Computed density, mean nearest-neighbour distance and formation energy for crystals of space group Amm2 that contain phosphorus

The table below collects the density, mean nearest-neighbour distance and formation energy for 9 crystals of space group Amm2 that contain phosphorus, computed with MACE-MPA-0 in MACE. Keep in mind that the mean atomic mass is not an output of the calculations, because the formula fixes it.

| crystal | mean atomic mass (u) | density (g/cm³) | mean nearest-neighbour distance (Å) | formation energy (eV/atom) |
|---|---|---|---|---|
| Al3BP3N | 24.8 | 2.67 | 1.978 | -0.5977 |
| Al3InP4 | 40.0 | 3.00 | 2.402 | -0.5130 |
| Cu5PS4Cl2 | 45.7 | 4.37 | 2.225 | -0.3046 |
| AlGa3AsP3 | 50.5 | 3.91 | 2.392 | -0.4515 |
| PbPN3 | 56.0 | 6.10 | 1.748 | 0.3557 |
| Ba2Na3SrP3 | 58.2 | 3.50 | 3.066 | -0.7937 |
| GaIn3P4 | 67.3 | 4.42 | 2.494 | -0.2604 |
| In4AsP3 | 78.4 | 4.76 | 2.597 | -0.2317 |
| GaIn3SbP3 | 78.6 | 4.79 | 2.522 | -0.2174 |

Most of the time, the crystal with the higher density is also the one with the higher formation energy. Take Ba2Na3SrP3 and Al3BP3N, though. The density of Ba2Na3SrP3 is higher, 3.50 g/cm³ to 2.67 g/cm³, but its formation energy, at -0.7937 eV/atom, is lower than the -0.5977 eV/atom of Al3BP3N.